**Table of volume per atom and density for crystals of space group P6_3/mmc**

The data set covers 8 crystals of space group P6_3/mmc. Their volume per atom and density are computed values, from PBE calculations run in the unnamed plane-wave code.

```json
[
  {"crystal": "Cs", "volume per atom (Å³)": 117.0, "density (g/cm³)": 1.89},
  {"crystal": "ScC3", "volume per atom (Å³)": 11.8, "density (g/cm³)": 2.85},
  {"crystal": "Sc2SiF2", "volume per atom (Å³)": 15.7, "density (g/cm³)": 3.30},
  {"crystal": "Ba3Hf", "volume per atom (Å³)": 43.7, "density (g/cm³)": 5.61},
  {"crystal": "MoSb", "volume per atom (Å³)": 25.5, "density (g/cm³)": 7.10},
  {"crystal": "AlNi4", "volume per atom (Å³)": 11.5, "density (g/cm³)": 7.55},
  {"crystal": "Co", "volume per atom (Å³)": 10.7, "density (g/cm³)": 9.13},
  {"crystal": "TaMo2C3", "volume per atom (Å³)": 10.7, "density (g/cm³)": 10.62}
]
```

Of the crystals listed, Cs has the lowest density (1.89 g/cm³) and TaMo2C3 the highest (10.62 g/cm³). As a rule, though not without exception, a higher density is accompanied by a smaller volume per atom in this set.

The trend does not hold for Ba3Hf and ScC3. Although Ba3Hf has the higher density of the two (5.61 g/cm³ versus 2.85 g/cm³), its volume per atom of 43.7 Å³ is larger than that of ScC3 (11.8 Å³). Ba3Hf is denser than ScC3 although it has the larger volume per atom, because its atoms are heavier on average: 148 u against 20 u.